## Table of defect formation energy and gap between filled and empty levels for point defects in crystals that contain scandium

For 10 point defects in crystals that contain scandium, the table gives the defect formation energy and gap between filled and empty levels as calculated with PBEsol in VASP 6.6.1.

| crystal | crystal structure | defect | defect formation energy (eV) | gap between filled and empty levels (eV) |
|---|---|---|---|---|
| ScGaIn2O6 | R3 | In-on-Sc antisite, cell of 40 atoms | 4.824 | 2.2 |
| YSc2In2N5 | C2/m | In-on-Sc antisite, cell of 30 atoms | 4.401 | 1.7 |
| Sc2Al2InN5 | R-3m | In vacancy, cell of 39 atoms | 4.192 | 0.0 |
| Sc3AlGaN5 | I4mm | Ga vacancy, cell of 49 atoms | 3.825 | 0.0 |
| YSc4N5 | R-3m | N interstitial, cell of 31 atoms | 2.903 | 0.0 |
| Sc2AlGaS6 | R3 | S vacancy (site 2 of 2), cell of 29 atoms | 2.298 | 1.3 |
| ScInN2 | P3m1 | N vacancy (next to 3 In and 1 Sc), −2% biaxial strain in the (0001) plane, cell of 35 atoms | 1.915 | 0.0 |
| ScAl2N3 | Cm | F interstitial, cell of 37 atoms | -0.640 | 0.0 |
| ScAl2GaN4 | P3m1 | Al-on-Ga antisite, cell of 32 atoms | -1.757 | 3.1 |
| Sc2InN3 | Immm | Sc-on-In antisite, cell of 30 atoms | -4.669 | 1.0 |

Splitting the table, we find a mean gap between filled and empty levels of 1.7 eV among the 4 crystals that contain gallium and 0.5 eV among the remaining ones. Knowing the gap between filled and empty levels of a crystal in this table tells us little about its defect formation energy. The defects are neutral, and their energies refer to atoms exchanged with the pure elements.